The table lists the volume per atom and density of 10 crystals of space group P6/mmm that contain carbon, calculated with PBE in the unnamed code. The column of mean atomic mass is determined by the formula, not by the calculations.

```
crystal   volume per atom (Å³)  density (g/cm³)  mean atomic mass (u)
Hf4C                      25.7              9.4                145.19
ZrC                       18.2              4.7                 51.62
HfC                       17.9              8.9                 95.25
W3C2                      17.3             11.0                115.11
TiC                       16.9              2.9                 29.94
Al3C                      16.2              2.4                 23.24
Be3OsC2                   15.7              4.2                 40.21
Al2C                      14.4              2.5                 21.99
Be2Ga2C3                  12.2              3.8                 27.64
NbC2                       9.1              7.1                 38.98
```

A larger volume per atom is, in most cases, accompanied by a higher mean atomic mass. The trend does not hold for Al3C and NbC2. Although the volume per atom of Al3C is larger (16.2 Å³ compared with 9.1 Å³), its mean atomic mass is lower, at 23.24 u against 38.98 u.

Compared with measurement, PBE usually gives slightly larger volumes and hence slightly lower densities.